**Computed density and volume per atom for crystals of space group I4/mmm**

The values in the table below are the density and volume per atom of 10 crystals of space group I4/mmm, calculated with PBE using VASP 6.6.1. Unlike the other columns, the mean atomic mass was not calculated but simply taken from the formula.

| crystal | density (g/cm³) | volume per atom (Å³) | mean atomic mass (u) |
|---|---|---|---|
| LiSi2N2 | 3.03 | 10.0 | 18.22 |
| HfMoO4 | 8.84 | 10.6 | 56.41 |
| WSi4 | 6.99 | 14.1 | 59.24 |
| LuRu2Si2 | 8.78 | 16.4 | 86.66 |
| Ta2Ru | 15.31 | 16.7 | 154.32 |
| La2Hf3O3 | 8.13 | 22.0 | 107.66 |
| CsIr2 | 10.68 | 26.8 | 172.45 |
| Lu | 10.07 | 28.8 | 174.97 |
| Bi2Te3 | 8.18 | 32.5 | 160.15 |
| Rb3Cl | 2.00 | 60.7 | 72.96 |

The volume per atom ranges from 10.0 Å³ for LiSi2N2 up to 60.7 Å³ for Rb3Cl. The volume per atom follows the mean atomic mass fairly well, in the sense that crystals whose mean atomic mass is higher mostly have a larger volume per atom too.

An example that does not follow the pattern is Ta2Ru, whose mean atomic mass of 154.32 u exceeds the 72.96 u of Rb3Cl, while the volume per atom of Ta2Ru (16.7 Å³) is smaller than that of Rb3Cl (60.7 Å³). Among the crystals that contain silicon, of which there are 3, the mean volume per atom comes to 13.5 Å³. The other crystals have a mean of 28.3 Å³.